For 12 crystals of four elements we computed the mean nearest-neighbour distance, formation energy and density at the PBE+D3(BJ) level in the unnamed code. The results are given in the following table. Unlike the other columns, the mean atomic mass is simply worked out from the formula.

| crystal | structure | mean atomic mass (u) | mean nearest-neighbour distance (Å) | formation energy (eV/atom) | density (g/cm³) |
|---|---|---|---|---|---|
| Bi3AsTe3Se3 | R3m | 132.16 | 2.93 | -0.2531 | 7.5 |
| Bi3Sb3Te5Se4 | Cm | 129.74 | 2.96 | -0.2560 | 7.1 |
| LaYGeI2 | P2/m | 110.85 | 3.04 | -1.4505 | 5.4 |
| TiPtTe2Se2 | P3m1 | 109.35 | 2.61 | -0.6007 | 7.9 |
| NbW3Te4S4 | R3m | 106.92 | 2.52 | -0.5457 | 8.5 |
| GaSb3Te2Se4 | Cm | 100.61 | 2.79 | -0.2476 | 6.3 |
| YAsTe2Se2 | P-6m2 | 96.16 | 2.87 | -0.5464 | 5.9 |
| GaAuSeS | P-6m2 | 94.43 | 2.43 | -0.1077 | 6.5 |
| Ta3WSeS7 | P3m1 | 85.84 | 2.46 | -1.0673 | 7.7 |
| ZrPbBr2O2 | P4mm | 81.70 | 2.50 | -2.0279 | 6.6 |
| TaNbWS6 | Cm | 72.23 | 2.43 | -1.1127 | 6.6 |
| ReMo3Se2S6 | P-6m2 | 68.70 | 2.42 | -0.7676 | 6.4 |

Broadly speaking, the crystals whose mean atomic mass is higher are also the ones whose mean nearest-neighbour distance is larger. One exception is Bi3AsTe3Se3 compared with LaYGeI2: Bi3AsTe3Se3 has the higher mean atomic mass of the two (132.16 u against 110.85 u), yet its mean nearest-neighbour distance is smaller (2.93 Å against 3.04 Å).

TiPtTe2Se2 is another exception: its mean atomic mass is higher than that of YAsTe2Se2 (109.35 u against 96.16 u), yet its mean nearest-neighbour distance is smaller (2.61 Å against 2.87 Å). The mean nearest-neighbour distance is largest for LaYGeI2 (3.04 Å) and smallest for ReMo3Se2S6 (2.42 Å).